Degree of spin polarisation near the Fermi level, density and maximum atomic spin moment of crystals that contain cobalt

For 8 crystals that contain cobalt, the degree of spin polarisation near the Fermi level, density and maximum atomic spin moment were calculated with PBE using Quantum ESPRESSO. The results are collected in the following table.

```
crystal	degree of spin polarisation (%)	density (g/cm³)	max. spin moment of an atom (μB)
Fe2Co3Au3 (Pmmm)	66.01	13.125	3.024
Co2NiIr (P2_1/m)	33.18	12.777	1.853
Co3NiRu4 (P4/mmm)	32.18	10.624	1.569
CoNi2Pd (P4/mmm)	66.32	9.700	1.897
CoNi2Pd (P-6m2)	71.12	9.607	1.905
BaCo2Bi2O (P4/mmm)	29.91	8.428	1.412
AlCo3 (P-3m1)	58.80	7.255	1.816
TiAl2Co (R-3m)	25.71	4.581	0.884
```

As a rule, though not without exceptions, a larger maximum atomic spin moment is accompanied by a higher density. A counterexample is provided by CoNi2Pd (P-6m2) and Co2NiIr. The former has the larger maximum atomic spin moment, 1.905 μB as opposed to 1.853 μB, but the lower density, 9.607 g/cm³ as opposed to 12.777 g/cm³.